Notes on point defects in crystals that contain sulfur: outward shift of the neighbours and maximum gap near the Fermi level

The table below covers 9 point defects in crystals that contain sulfur. Its columns give the outward shift of the neighbours and maximum gap near the Fermi level. None of these values was measured. They come from PBE+D3(BJ) calculations in GPAW.

| crystal | crystal structure | defect | mean outward shift of neighbours (Å) | max. gap near the Fermi level (eV) |
|---|---|---|---|---|
| WMoSeS3 | P3m1 | Se vacancy, cell of 23 atoms | −0.044 | 0.460 |
| ZrS2 | CdI2 type | S-on-Zr antisite, −4.5% biaxial strain in the (0001) plane, cell of 27 atoms | −0.067 | 0.496 |
| Ga4Se3S | P3m1 | Se vacancy (site 2 of 3), −2.4% biaxial strain in the (0001) plane, cell of 31 atoms | −0.253 | 0.542 |
| Ga4TeSe2S | P3m1 | Se-on-Te antisite, cell of 32 atoms | −0.045 | 0.617 |
| ZrSnSeS3 | P3m1 | Se-on-Sn antisite, cell of 24 atoms | −0.020 | 0.663 |
| WSeS | P-3m1 | Se-on-S antisite, cell of 24 atoms | 0.025 | 0.722 |
| Ga2SeS | P-6m2 | Se-on-S antisite, cell of 32 atoms | 0.032 | 1.014 |
| GaInS2 | R3m | In-on-Ga antisite, cell of 28 atoms | 0.143 | 1.014 |
| BiSCl | Pnma | Cl-on-S antisite, cell of 24 atoms | 0.157 | 1.770 |

The maximum gap near the Fermi level spans a range from 0.460 eV for the Se vacancy in WMoSeS3 to 1.770 eV for the Cl-on-S antisite in BiSCl. In most cases a larger outward shift of the neighbours goes with a larger maximum gap near the Fermi level. The tendency does not always hold. For the Se vacancy in WMoSeS3 the outward shift of the neighbours is −0.044 Å, for the Se vacancy in Ga4Se3S it is −0.253 Å. The maximum gap near the Fermi level of the Se vacancy in WMoSeS3 is 0.460 eV, which is smaller than the 0.542 eV of the Se vacancy in Ga4Se3S. Among the crystals that contain selenium, 6 in all, the mean maximum gap near the Fermi level is 0.670 eV. Among the others it is 1.093 eV.